Computed formation energy and minimum direct gap for crystals that contain indium

This table covers 17 crystals that contain indium. Its columns give the formation energy and minimum direct gap, computed with PBE using Quantum ESPRESSO.

```json
[
  {"crystal": "LiInPt2F8 (I422)", "formation energy (eV/atom)": -1.71, "minimum direct gap (eV)": 1.0},
  {"crystal": "Sc4Al2InN7 (R3m)", "formation energy (eV/atom)": -1.31, "minimum direct gap (eV)": 1.7},
  {"crystal": "YSc2InN4 (Pmm2)", "formation energy (eV/atom)": -1.27, "minimum direct gap (eV)": 0.8},
  {"crystal": "Y3InN4 (R-3m)", "formation energy (eV/atom)": -1.22, "minimum direct gap (eV)": 1.5},
  {"crystal": "Sc2Al2InN5 (C2/m)", "formation energy (eV/atom)": -1.09, "minimum direct gap (eV)": 1.6},
  {"crystal": "Sc4GaIn2N7 (Imm2)", "formation energy (eV/atom)": -0.96, "minimum direct gap (eV)": 1.2},
  {"crystal": "Al3InN4 (P-43m)", "formation energy (eV/atom)": -0.95, "minimum direct gap (eV)": 2.4},
  {"crystal": "Y2GaInN4 (Cm)", "formation energy (eV/atom)": -0.71, "minimum direct gap (eV)": 0.9},
  {"crystal": "Al2GaIn2N5 (Cm)", "formation energy (eV/atom)": -0.56, "minimum direct gap (eV)": 1.1},
  {"crystal": "Sc2Ga3InN6 (P3m1)", "formation energy (eV/atom)": -0.54, "minimum direct gap (eV)": 1.0},
  {"crystal": "AlGa4InN6 (P3m1)", "formation energy (eV/atom)": -0.47, "minimum direct gap (eV)": 0.8},
  {"crystal": "InCu7O4 (P2/m)", "formation energy (eV/atom)": -0.41, "minimum direct gap (eV)": 0.7},
  {"crystal": "In6AsP5 (R3)", "formation energy (eV/atom)": -0.23, "minimum direct gap (eV)": 0.3},
  {"crystal": "Ga2InB3N6 (P3m1)", "formation energy (eV/atom)": -0.17, "minimum direct gap (eV)": 0.5},
  {"crystal": "Al3In2As3N8 (Pm)", "formation energy (eV/atom)": -0.14, "minimum direct gap (eV)": 0.8},
  {"crystal": "Al2In5N7 (R-3m)", "formation energy (eV/atom)": -0.01, "minimum direct gap (eV)": 0.5},
  {"crystal": "InBSbP (R3m)", "formation energy (eV/atom)": 0.12, "minimum direct gap (eV)": 0.5}
]
```

In the table, InBSbP has the highest formation energy. That value is 0.12 eV/atom. At the other end sits LiInPt2F8, with -1.71 eV/atom. Put the minimum direct gap next to the formation energy. Where the minimum direct gap is larger, the formation energy is mostly lower. Not every pair follows this. For Al3InN4, the minimum direct gap is 2.4 eV, above the 1.0 eV of LiInPt2F8. But the formation energy of Al3InN4 is -0.95 eV/atom, which is higher than the -1.71 eV/atom of LiInPt2F8. The same thing happens with Al2GaIn2N5 and YSc2InN4. Al2GaIn2N5 has a minimum direct gap of 1.1 eV, and YSc2InN4 has 0.8 eV. That gives Al2GaIn2N5 the larger minimum direct gap. But in formation energy it is -0.56 eV/atom against -1.27 eV/atom, so Al2GaIn2N5's formation energy is higher. Group the crystals. The 5 that contain scandium have a mean formation energy of -1.03 eV/atom. The remaining ones have a mean of -0.54 eV/atom.